Table of outward shift of the neighbours and defect formation energy for niobium vacancies

Listed here are 18 niobium vacancies with their outward shift of the neighbours and defect formation energy, as calculated with PBEsol in VASP 6.6.1.

```
crystal,crystal structure,defect,mean outward shift of neighbours (Å),defect formation energy (eV)
TaNbO5,Amm2,"Nb vacancy, cell of 27 atoms",0.35,15.4
Ta2Nb4C3,C2/m,"Nb vacancy (site 2 of 2), cell of 26 atoms",0.06,5.4
TaNbP2,Cm,"Nb vacancy (site 2 of 3), cell of 35 atoms",-0.05,4.7
Ta2Nb4AsP5,Cm,"Nb vacancy (site 2 of 4), cell of 35 atoms",-0.04,4.6
NbSiC2,P3m1,"Nb vacancy (site 2 of 2), cell of 31 atoms",0.04,4.2
TaNb2N3,P-6m2,"Nb vacancy, +1.5% biaxial strain in the (0001) plane, cell of 23 atoms",0.10,4.1
Ta2Nb3N5,P-6m2,"Nb vacancy (site 2 of 2), cell of 39 atoms",0.08,4.0
LiNbO2,P6_3/mmc,"Nb vacancy, cell of 31 atoms",0.05,3.9
NbSiAs,P4/nmm,"Nb vacancy, cell of 23 atoms",-0.03,3.9
TaNb5C2N4,Cm,"Nb vacancy (site 5 of 5), cell of 23 atoms",0.07,3.7
ZrNbN2,P-6m2,"Nb vacancy, cell of 35 atoms",0.11,3.7
NbMo,Cmm2,"Nb vacancy (site 3 of 3), cell of 23 atoms",-0.03,3.7
HfNbN2,P-6m2,"Nb vacancy, cell of 35 atoms",0.10,3.3
Nb2MoN3,P-6m2,"Nb vacancy, cell of 23 atoms",0.07,2.8
TiNbAl6,Cmmm,"Nb vacancy, cell of 31 atoms",-0.02,2.7
Nb3Pt,Pm-3n,"Nb vacancy, cell of 31 atoms",-0.03,2.4
TaNb3N4,Pmm2,"Nb vacancy (site 2 of 3), cell of 31 atoms",0.07,2.1
Nb3Al,Pm-3n,"Nb vacancy, cell of 31 atoms",0.02,2.0
```

Sorting the crystals by outward shift of the neighbours brings no clear order into their defect formation energy. Of the crystals listed, the Nb vacancy in TaNbO5 has the highest defect formation energy, 15.4 eV, and the Nb vacancy in Nb3Al the lowest, 2.0 eV. Defect energies in this entry are for neutral defects whose atoms are exchanged with the pure elements.